For 7 crystals of space group Pnma that contain bromine, the table shows the minimum direct gaps. These were obtained from r2SCAN calculations in GPAW. The mean atomic mass is not a result of the calculations. It follows from the formula.

| crystal | mean atomic mass (u) | minimum direct gap (eV) |
|---|---|---|
| CsPbBr3 | 116.0 | 3.4 |
| PbHBrO | 76.0 | 3.6 |
| TlPbBr3 | 130.3 | 3.1 |
| KPbBr3 | 97.2 | 3.8 |
| Cs2ZnBr4 | 93.0 | 4.5 |
| RbPbBr3 | 106.5 | 3.3 |
| Na2ZnBr4 | 61.6 | 4.5 |

Consider KPbBr3 3.8 eV, RbPbBr3 3.3 eV, CsPbBr3 3.4 eV. Only one element changes, going down its group. The minimum direct gap shows no steady trend. Crystals with a higher mean atomic mass mostly have a smaller minimum direct gap. There are exceptions. The tendency fails for CsPbBr3 and RbPbBr3. Of the two, CsPbBr3 has the higher mean atomic mass, with 116.0 u against 106.5 u. But the minimum direct gap of CsPbBr3 is larger: 3.4 eV against 3.3 eV.